Crystals that contain platinum: mean nearest-neighbour distance and density

We calculate the mean nearest-neighbour distance and density of 13 crystals that contain platinum with SevenNet-l3i5, running SevenNet 0.13.0, and collect the results in this table. The calculations do not produce the mean atomic mass. We compute it from the formula.

| crystal | structure | mean nearest-neighbour distance (Å) | mean atomic mass (u) | density (g/cm³) |
|---|---|---|---|---|
| Co9PdPt2 | P4/mmm | 2.567 | 85.6 | 11.64 |
| Ni5Pd2Pt | P4/mmm | 2.583 | 87.7 | 11.34 |
| TiPtSi | F222 | 2.640 | 90.3 | 9.83 |
| Ni3Pt | R-3m | 2.512 | 92.8 | 12.27 |
| Co3Ni3Pt2 | P4mm | 2.546 | 92.9 | 12.76 |
| Cu2Pt | I4/mmm | 2.547 | 107.4 | 13.48 |
| PtRu3 | R-3m | 2.706 | 124.6 | 14.36 |
| AgPt | R-3m | 2.828 | 151.5 | 15.19 |
| VPt3 | Cu3Au type | 2.776 | 159.0 | 17.46 |
| PdPt2 | CdI2 type | 2.805 | 165.5 | 17.60 |
| NiPt4 | I4/m | 2.727 | 167.8 | 18.86 |
| PdPt3 | Cu3Au type | 2.806 | 172.9 | 18.37 |
| HoPtBi | P4_2/mmc | 2.958 | 189.7 | 11.93 |

The table's largest mean nearest-neighbour distance belongs to HoPtBi (2.958 Å), its smallest to Ni3Pt (2.512 Å). In most cases, a crystal whose mean atomic mass is higher also has a larger mean nearest-neighbour distance. Ni3Pt breaks the pattern relative to Co9PdPt2. Its mean atomic mass is higher (92.8 u against 85.6 u), while its mean nearest-neighbour distance is smaller (2.512 Å against 2.567 Å). The tendency likewise fails for Co3Ni3Pt2 and Ni5Pd2Pt. With 92.9 u, the mean atomic mass of Co3Ni3Pt2 is higher than the 87.7 u of Ni5Pd2Pt, while the mean nearest-neighbour distance of Co3Ni3Pt2 is smaller, at 2.546 Å against 2.583 Å.